## Crystals of space group C2 that contain phosphorus: band gap, formation energy and mean nearest-neighbour distance

We calculated the band gap, formation energy and mean nearest-neighbour distance of 8 crystals of space group C2 that contain phosphorus with PBE, using VASP 6.6.1. The results are listed below.

| crystal | band gap (eV) | formation energy (eV/atom) | mean nearest-neighbour distance (Å) |
|---|---|---|---|
| Al2AsP | 1.43 | −0.55 | 2.414 |
| Ga6AsP5 | 1.32 | −0.41 | 2.390 |
| AlGa3In2P6 | 1.33 | −0.38 | 2.419 |
| Ga2AsP | 0.82 | −0.38 | 2.416 |
| AlIn7As2P6 | 0.45 | −0.27 | 2.536 |
| Ga6Sb2AsP3 | 0.21 | −0.26 | 2.464 |
| In2AsP | 0.00 | −0.23 | 2.612 |
| CsCrP2Te7 | 0.26 | −0.14 | 2.666 |

The formation energy is highest for CsCrP2Te7, at −0.14 eV/atom, and lowest for Al2AsP, at −0.55 eV/atom. Crystals with a higher formation energy mostly have a larger mean nearest-neighbour distance as well.

Ga6AsP5 and Al2AsP go against this tendency. Ga6AsP5 has the higher formation energy (−0.41 eV/atom against −0.55 eV/atom), yet its mean nearest-neighbour distance is smaller: 2.390 Å against 2.414 Å. Averaged over the 3 crystals that contain aluminium, the formation energy is −0.40 eV/atom. For the rest it is −0.28 eV/atom.